Computed outward shift of the neighbours and maximum shift of a host atom across point defects in crystals that contain bismuth

This table covers 10 point defects in crystals that contain bismuth. Their outward shift of the neighbours and maximum shift of a host atom come from PBEsol calculations run in VASP.

```
crystal      crystal structure                                                       defect  mean outward shift of neighbours (Å)  max. shift of a host atom (Å)
Na2NbBiO6                   R3                    O vacancy (site 1 of 2), cell of 29 atoms                                -0.046                           0.99
BaNaBi                   P-62m         Bi vacancy (next to 6 Ba and 3 Na), cell of 26 atoms                                 0.032                           0.08
RuBiO3                     R3c                          Bi-on-Ru antisite, cell of 30 atoms                                 0.184                           0.42
Bi2Sb2Te5Se                  –                          Bi vacancy, sheet, cell of 19 atoms                                -0.016                           1.71
BiVO4                   I4_1/a                           Bi-on-V antisite, cell of 24 atoms                                 0.269                           0.31
Mn2BiSbO6                   R3            Sb-on-Mn antisite (site 2 of 2), cell of 30 atoms                                 0.000                           0.29
BiSbTe2Se                   Cm  Sb-on-Bi antisite (next to 2 Se and 4 Te), cell of 30 atoms                                -0.059                           0.10
TlBiSe2                   R-3m                          Bi-on-Tl antisite, cell of 28 atoms                                -0.171                           0.18
Bi3SbTe6                     –     Te-on-Bi antisite (site 3 of 3), sheet, cell of 20 atoms                                 0.017                           0.42
Si3Bi4O12                I-43d                                 Bi vacancy, cell of 37 atoms                                 0.279                           0.40
```

In this table, the maximum shift of a host atom and the outward shift of the neighbours show no clear relation.